**Table of interlayer binding energy, band gap and mean nearest-neighbour distance for sheets that contain sulfur**

For 7 sheets that contain sulfur, the interlayer binding energy, band gap and mean nearest-neighbour distance were calculated with LDA, using VASP, and are collected in the table.

<table>
<tr><th>crystal</th><th>form</th><th>binding energy of the two layers (J/m²)</th><th>band gap (eV)</th><th>mean nearest-neighbour distance (Å)</th></tr>
<tr><td>WS2</td><td>turned 180°, S over S</td><td>0.083</td><td>1.73</td><td>2.3900</td></tr>
<tr><td>GaInS2</td><td>turned 180°, S over a hollow</td><td>0.144</td><td>1.43</td><td>2.4095</td></tr>
<tr><td>WSeS</td><td>turned 180°, S over W</td><td>0.213</td><td>1.05</td><td>2.4344</td></tr>
<tr><td>NbSeS</td><td>turned 180°, Se over a hollow</td><td>0.340</td><td>0.00</td><td>2.4973</td></tr>
<tr><td>ZrS2</td><td>turned 180°, S over a deeper S</td><td>0.177</td><td>0.87</td><td>2.5351</td></tr>
<tr><td>SnS2</td><td>turned 180°, S over a deeper S</td><td>0.173</td><td>1.34</td><td>2.5612</td></tr>
<tr><td>ZrSeS</td><td>turned 180°, Se over Zr</td><td>0.180</td><td>0.42</td><td>2.5753</td></tr>
</table>

Of the listed crystals, NbSeS has the highest interlayer binding energy, at 0.340 J/m², and WS2 the lowest, at 0.083 J/m². Crystals with a larger band gap mostly have a lower interlayer binding energy.

One exception is given by WSeS and ZrS2, with values of band gap of 1.05 eV and 0.87 eV and values of interlayer binding energy of 0.213 J/m² and 0.177 J/m². Here the crystal with the larger band gap, WSeS, has the higher interlayer binding energy. The 3 crystals that contain selenium have a mean interlayer binding energy of 0.244 J/m², against 0.144 J/m² for the remaining crystals.